For 9 elemental crystals, we compute the density and volume per atom with rPW86PBE, using ABACUS 3.10.1, and collect the results in the table below.

```
crystal  structure  density (g/cm³)  volume per atom (Å³)
Ni             fcc              8.6                 11.27
Cu             fcc              8.5                 12.45
Al             fcc              2.7                 16.60
Ta             bcc             16.0                 18.76
Au             fcc             17.0                 19.23
Si         diamond              2.2                 20.92
Hf             hcp             12.9                 22.94
Pb             fcc             10.1                 34.03
Na             bcc              1.0                 36.49
```

At 36.49 Å³, the volume per atom of Na is the largest volume per atom in the table. The smallest volume per atom belongs to Ni, with 11.27 Å³. Sorting the crystals by volume per atom does not bring the density into any clear order. The relation I use is simple. Density equals mean atomic mass divided by volume per atom, and with u and Å³ as units the factor 1.6605 turns this into g/cm³.